The table holds volume per atom, minimum optical phonon frequency, bulk modulus and density for 6 crystals of space group R-3m. The values come from PBEsol calculations run in VASP 6.6.1.

| crystal | volume per atom (Å³) | min. optical phonon at Γ (cm⁻¹) | bulk modulus (GPa) | density (g/cm³) |
|---|---|---|---|---|
| Li4BrN | 13.4 | 117.56 | 40 | 2.51 |
| Mg3ZnSe4 | 19.8 | 52.19 | 69 | 4.77 |
| HfTaC2 | 11.5 | 128.40 | 301 | 13.82 |
| Al | 23.2 | -54.24 | 53 | 1.93 |
| AuPt | 15.9 | 68.73 | 229 | 20.44 |
| CdPb3Te4 | 31.7 | 40.33 | 48 | 8.15 |

On the whole, as minimum optical phonon frequency rises, volume per atom falls, with some departures. An exception: CdPb3Te4, with minimum optical phonon frequency 40.33 cm⁻¹, has a volume per atom of 31.7 Å³, while Al, with minimum optical phonon frequency -54.24 cm⁻¹, has 23.2 Å³. So CdPb3Te4 has the higher minimum optical phonon frequency, but its volume per atom is larger. The largest volume per atom in the table belongs to CdPb3Te4 (31.7 Å³), the smallest to HfTaC2 (11.5 Å³). The table reports imaginary phonon frequencies as negative values. If one occurs, the structure is not stable in the form considered.